The table contains 9 crystals that contain oxygen. For each crystal it shows the density, mean nearest-neighbour distance and band gap, calculated with WC in SIESTA.

```
crystal    structure  density (g/cm³)  mean nearest-neighbour distance (Å)  band gap (eV)
SnO2        fluorite            7.368                               2.2261           0.00
La2PdO4       I4/mmm            7.309                               2.2251           0.00
ZrHfCd2O6     P4/mmm            7.220                               2.2025           0.00
Mg2ZnGeO4        R3m            4.958                               2.1572           1.72
AlGaIn2O6      P-6m2            6.156                               1.9702           1.64
GeSnO4        I4_1md            6.333                               1.9345           0.41
CrO2        P4_2/mnm            4.988                               1.8841           0.00
ZrSiN2O           Cc            3.512                               1.7376           3.27
ZrHfSi2O8      I-4m2            5.798                               1.7173           4.65
```

Among these crystals, the density ranges from 3.512 g/cm³ for ZrSiN2O to 7.368 g/cm³ for SnO2. In general, the density is higher where the mean nearest-neighbour distance is larger, although there are exceptions. Compare Mg2ZnGeO4 and GeSnO4. Mg2ZnGeO4 has the larger mean nearest-neighbour distance, 2.1572 Å against 1.9345 Å. Its density, however, is lower: 4.958 g/cm³ against 6.333 g/cm³. ZrSiN2O and ZrHfSi2O8 have nearly the same mean nearest-neighbour distance (1.7376 Å and 1.7173 Å), but clearly different densities (3.512 g/cm³ and 5.798 g/cm³).